For 10 crystals of four elements, the density, volume per atom and shear modulus were calculated with PET-OMat-S, using UPET, and are given in the following table.

| crystal | structure | density (g/cm³) | volume per atom (Å³) | shear modulus (GPa) |
|---|---|---|---|---|
| MnCd4Te4Se | R3m | 5.322 | 34.13 | 13 |
| MgZrTlAg | F-43m | 8.386 | 21.18 | 21 |
| LiLaVAs2 | Pmmm | 5.812 | 19.81 | 44 |
| Co2CuAgSn4 | P2/m | 8.251 | 19.22 | 33 |
| ZrInFeAu | P4mm | 10.212 | 18.65 | 33 |
| Ti2TaAl12Mo | P4/mmm | 4.619 | 15.65 | 82 |
| VMoSiGe3 | Cm | 7.417 | 14.66 | 117 |
| K2ZrMoO6 | P4/mmm | 4.405 | 13.62 | 92 |
| MnFeNiPt | P4mm | 11.518 | 13.14 | 75 |
| HfTaNbN3 | P3m1 | 12.233 | 11.18 | 83 |

Crystals with a larger volume per atom tend to have a lower shear modulus. An exception is VMoSiGe3 compared with MnFeNiPt. Although VMoSiGe3 has the larger volume per atom, 14.66 Å³ against 13.14 Å³, its shear modulus of 117 GPa is higher than the 75 GPa of MnFeNiPt. The shear modulus ranges from 13 GPa for MnCd4Te4Se to 117 GPa for VMoSiGe3.